For 15 crystals that contain copper, the mean nearest-neighbour distance and minimum direct gap were calculated with PBEsol+U using VASP, and the results are collected in the following table.

```
crystal       structure  mean nearest-neighbour distance (Å)  minimum direct gap (eV)
YCuO2          P6_3/mmc                               1.9088                     3.40
LaCuO2             R-3m                               1.9439                     3.11
CuScO2             R-3m                               1.8813                     2.75
GaCuO2         P6_3/mmc                               1.8708                     2.29
AlGaCu2O4          C2/m                               1.8561                     2.24
CuCl           wurtzite                               2.2916                     2.05
AlInCu2O4          C2/m                               1.8715                     1.73
HfZnCu2S4         I-42m                               2.2997                     1.58
AlCuAsCl            R3m                               2.3257                     1.41
ZnCu2SiSe2S2         C2                               2.2376                     1.24
CdCu2SnO4          C2/m                               1.8996                     0.90
AlGaCu2Te4          I-4                               2.5740                     0.89
AlGaCu2Se4          I-4                               2.3999                     0.88
VCu3Te4           P-43m                               2.5429                     0.85
Cu2ZnSnSe4          I-4                               2.4202                     0.21
```

Of the crystals listed, AlGaCu2Te4 has the largest mean nearest-neighbour distance (2.5740 Å), while the smallest mean nearest-neighbour distance belongs to AlGaCu2O4 (1.8561 Å). On the whole, the minimum direct gap runs against the mean nearest-neighbour distance, with crystals of larger mean nearest-neighbour distance mostly showing a smaller minimum direct gap.

A counterexample is provided by YCuO2, whose mean nearest-neighbour distance of 1.9088 Å is larger than the 1.8561 Å of AlGaCu2O4, while its minimum direct gap of 3.40 eV is larger than that of AlGaCu2O4, which is 2.24 eV. Comparing YCuO2 with CdCu2SnO4 is instructive here: their mean nearest-neighbour distance differs only slightly, 1.9088 Å against 1.8996 Å, while their minimum direct gap is clearly different, 3.40 eV against 0.90 eV.